Calculated effective electron masses for crystals that contain aluminium

For 9 crystals that contain aluminium, we calculated the effective electron masses with PBE+D3, running CP2K. Here is what came out. The crystal structures were relaxed beforehand with PBEsol. The mean atomic mass is given by the formula of each crystal and is not an output of the calculations.

| crystal | electron mass (mₑ) | mean atomic mass (u) |
|---|---|---|
| La4Al3GaO12 (R-3) | 0.79 | 45 |
| Al2GaN3 (P3m1) | 0.25 | 28 |
| AlGa2N3 (Cmc2_1) | 0.23 | 35 |
| Al2Ga2B3As7 (I-4m2) | 0.29 | 54 |
| Al2O3 (C2/m) | 0.38 | 20 |
| AlGaB2N4 (Cm) | 0.70 | 22 |
| AlIn2Cu3O6 (C2/m) | 0.54 | 45 |
| AlGaIn2O6 (R3) | 0.23 | 42 |
| Al4Ga3InAs2P6 (Pm) | 0.30 | 48 |

We see no clear relation between the effective electron mass and the mean atomic mass in this table.